Calculations with TPSS in Quantum ESPRESSO supplied the minimum direct gaps for the 6 crystals with the rock-salt structure listed here. The crystal structures used here had previously been relaxed with PBE. No calculation was needed for the mean atomic mass, which is fixed by the composition of each crystal.

```
crystal  minimum direct gap (eV)  mean atomic mass (u)
BaO                         2.20                  76.7
SrS                         3.10                  59.8
ZnO                         2.09                  40.7
MgS                         3.97                  28.2
NaF                         6.64                  21.0
LiF                         9.16                  13.0
```

The minimum direct gap ranges from 2.09 eV for ZnO to 9.16 eV for LiF. A larger minimum direct gap usually goes along with a lower mean atomic mass, although the pattern is not strict. The trend fails for BaO against ZnO: BaO leads in minimum direct gap (2.20 eV against 2.09 eV), but its mean atomic mass is higher (76.7 u against 40.7 u).